**Minimum optical phonon frequency and shear modulus of crystals that contain nitrogen, computed values**

The minimum optical phonon frequency and shear modulus of the 12 crystals that contain nitrogen in the following table are calculated values, obtained with PET-OMAD-S as implemented in UPET 0.3.1.

| crystal | structure | min. optical phonon at Γ (cm⁻¹) | shear modulus (GPa) |
|---|---|---|---|
| Al6AsPN4 | P3m1 | 49.07 | 37.83 |
| CaMg2PN | P4/mmm | -140.27 | 65.53 |
| AlGa3P3N | R3m | 109.08 | 54.34 |
| Zr5HfC3N3 | Cm | 130.03 | 151.97 |
| Ti4Mo3N7 | C2/m | 120.43 | 125.73 |
| Ti2TaNbN4 | R3m | 109.83 | 143.45 |
| TiW2CN2 | Amm2 | 127.55 | 183.24 |
| YScAl2N4 | P2/m | 114.56 | 116.95 |
| Sc3GaN4 | I4/mmm | 110.08 | 146.65 |
| Sc2ZnSnN4 | Pm | 100.15 | 46.93 |
| ScInN2 | Pna2_1 | 91.09 | 42.47 |
| Al5BPN5 | P3m1 | 95.22 | 110.52 |

The shear modulus and the minimum optical phonon frequency tend to rise together: where the shear modulus is higher, the minimum optical phonon frequency is mostly higher too. The tendency does not hold for every pair. CaMg2PN has the higher shear modulus (65.53 GPa against 46.93 GPa for Sc2ZnSnN4), yet its minimum optical phonon frequency of -140.27 cm⁻¹ is lower than that of Sc2ZnSnN4, at 100.15 cm⁻¹. The shear modulus ranges from 37.83 GPa for Al6AsPN4 up to 183.24 GPa for TiW2CN2. As is customary, imaginary phonon frequencies appear in the table as negative numbers, and each of them signals that the structure cannot be stable as it stands.